Listed here are 9 sheets that contain selenium with their layer spacing, interlayer binding energy and mean nearest-neighbour distance. The values were calculated with PET-OMat-S+D3(BJ), using UPET 0.3.1.

| crystal | form | layer spacing (Å) | binding energy of the two layers (J/m²) | mean nearest-neighbour distance (Å) |
|---|---|---|---|---|
| Bi2TeSe2 | parallel, Se over Bi | 9.989 | 0.3234 | 2.9429 |
| BiSbTeSe2 | turned 180°, Se over Sb | 9.840 | 0.3367 | 2.9030 |
| Bi2Se3 | parallel, Se over a deeper Se | 9.544 | 0.3503 | 2.9023 |
| BiSbSe3 | parallel, Se over Sb | 9.681 | 0.3418 | 2.8584 |
| InSbTeSe2 | parallel, Te over Se | 10.364 | 0.2412 | 2.8438 |
| BiAsTeSe2 | parallel, Te over Se | 10.491 | 0.2163 | 2.8299 |
| SnSeS | turned 180°, Se over S | 6.689 | 0.1971 | 2.6410 |
| In2SeS | parallel, Se over S | 8.914 | 0.1826 | 2.6001 |
| TiSe2 | parallel, Se over Se | 6.701 | 0.2911 | 2.5650 |

Of the crystals listed, Bi2Se3 has the highest interlayer binding energy, at 0.3503 J/m², and In2SeS the lowest, at 0.1826 J/m². As a rule, though not without exceptions, the crystals whose interlayer binding energy is higher also have the larger mean nearest-neighbour distance. One exception is Bi2Se3: its interlayer binding energy of 0.3503 J/m² is higher than the 0.3234 J/m² of Bi2TeSe2, but its mean nearest-neighbour distance, 2.9023 Å, is smaller than that of Bi2TeSe2, 2.9429 Å.